### Computed density and mean nearest-neighbour distance across crystals of space group Pm-3

What follows is a table of density and mean nearest-neighbour distance for 12 crystals of space group Pm-3, computed with LDA in GPAW. Mean atomic mass in the table comes from the formula, not from the calculations.

| crystal | density (g/cm³) | mean atomic mass (u) | mean nearest-neighbour distance (Å) |
|---|---|---|---|
| Mo6SiGe | 9.86 | 85 | 2.484 |
| AlMo6Si | 9.14 | 79 | 2.486 |
| AlMo6Ge | 9.66 | 84 | 2.509 |
| AlMo6Sn | 9.82 | 90 | 2.511 |
| IrMo7 | 11.98 | 108 | 2.536 |
| Nb6GaGe | 8.92 | 87 | 2.587 |
| Nb6AlSn | 8.52 | 88 | 2.589 |
| Nb6AlGa | 8.25 | 82 | 2.594 |
| Nb6AuPt | 11.80 | 119 | 2.600 |
| Ta6AlAg | 15.10 | 153 | 2.625 |
| Nb6InCd | 9.29 | 98 | 2.666 |
| Ta6SnSb | 15.61 | 166 | 2.674 |

For Mo6SiGe the mean nearest-neighbour distance is 2.484 Å, the smallest in the set, whereas Ta6SnSb reaches 2.674 Å, the largest. In general, a larger mean nearest-neighbour distance comes with a higher mean atomic mass in this table. An exception shows up with Nb6AlGa, whose mean nearest-neighbour distance of 2.594 Å is larger than that of AlMo6Sn (2.511 Å). Its mean atomic mass, 82 u, is nonetheless lower than the 90 u of AlMo6Sn. Take Nb6AlGa and Nb6AuPt: almost equal in mean nearest-neighbour distance, at 2.594 Å and 2.600 Å, but clearly apart in mean atomic mass, at 82 u and 119 u. Volumes calculated with LDA typically run slightly small, which pushes the densities slightly high.